### Point defects in crystals that contain germanium: computed maximum atomic spin moment and gap between filled and empty levels

The table below lists maximum atomic spin moment and gap between filled and empty levels for 9 point defects in crystals that contain germanium, all calculated with PBE+D3 in CP2K. We did not relax the structures in this step. That had already been done with PBEsol.

\begin{tabular}{lrrrr}
\hline
crystal & crystal structure & defect & max. spin moment of an atom (μB) & gap between filled and empty levels (eV) \\
\hline
GeO2 & P4\_2/mnm & N-doped, cell of 24 atoms & 0.931 & 0.9 \\
GeTe2O6 & P2\_1/c & 4.17\% F & 0.830 & 0.8 \\
Ge3N4 & P6\_3/m & N interstitial, cell of 29 atoms & 0.786 & 0.7 \\
Si2GeO6 & C2 & Li interstitial, cell of 37 atoms & 0.784 & 0.1 \\
SiGeSnN4 & Cm & Ge vacancy (6-fold site), cell of 27 atoms & 0.658 & 0.0 \\
Si3Ge3N8 & Pm & Sb-doped, cell of 28 atoms & 0.445 & 0.0 \\
Rb2GeS3 & C2/m & 5.56\% Br & 0.312 & 0.4 \\
GeP & – & As-doped, sheet, cell of 36 atoms & 0.202 & 0.1 \\
K2GeAs2 & Ibam & 12.5\% Se & 0.182 & 0.0 \\
\hline
\end{tabular}

The 3 crystals that contain silicon have a mean gap between filled and empty levels of 0.0 eV, against 0.5 eV for the rest. Sorting by gap between filled and empty levels mostly sorts by maximum atomic spin moment as well: crystals with a larger gap between filled and empty levels generally show a larger maximum atomic spin moment. As-doped GeP and the Ge vacancy in SiGeSnN4 are a case where it does not hold. As-doped GeP has 0.1 eV for gap between filled and empty levels and the Ge vacancy in SiGeSnN4 has 0.0 eV, yet the maximum atomic spin moment of As-doped GeP is smaller, at 0.202 μB against 0.658 μB.